## Calculated band gap on the k-point mesh and maximum atomic spin moment for crystals that contain vanadium

For 12 crystals that contain vanadium I calculated the band gap on the k-point mesh and maximum atomic spin moment with r2SCAN, using VASP, and collected the results below. Structures: relaxed earlier with PBE+U, then used as they were. Gaps under 0.1 eV are given as zero. The mean atomic mass column isn't a calculated result. It follows directly from the formula.

```
crystal           gap on the k-point mesh (eV)  max. spin moment of an atom (μB)  mean atomic mass (u)
K2V2O5F2 (C2/c)                            3.2                               0.0                    27
K5VO5 (C2/c)                               2.7                               0.0                    30
Ba2V2O7 (Cmcm)                             1.4                               0.0                    44
Na2VO3 (Pnma)                              1.3                               1.0                    24
Cs2V2Al2O7 (Cm)                            1.1                               1.4                    41
Ca2VSbO6 (C2/m)                            0.8                               1.8                    35
V2CrCoO8 (C2/m)                            0.3                               3.0                    28
RbVInO4 (Imm2)                             0.2                               0.9                    45
Sr4VOsO8 (Cmmm)                            0.0                               1.2                    51
TiVCoO4 (Imma)                             0.0                               2.5                    32
Sr5V3Cr2O14 (P1)                           0.0                               2.9                    38
VFeRuO6 (P4_2nm)                           0.0                               4.0                    34
```

Crystals with a larger band gap on the k-point mesh mostly have a smaller maximum atomic spin moment, though not in every case. V2CrCoO8 and Sr4VOsO8 go against this. V2CrCoO8 has the larger band gap on the k-point mesh of the two (0.3 eV against 0.0 eV), yet its maximum atomic spin moment is larger: 3.0 μB against 1.2 μB. Cs2V2Al2O7 and RbVInO4 are another exception: Cs2V2Al2O7 has the larger band gap on the k-point mesh (1.1 eV against 0.2 eV), yet its maximum atomic spin moment is larger (1.4 μB against 0.9 μB).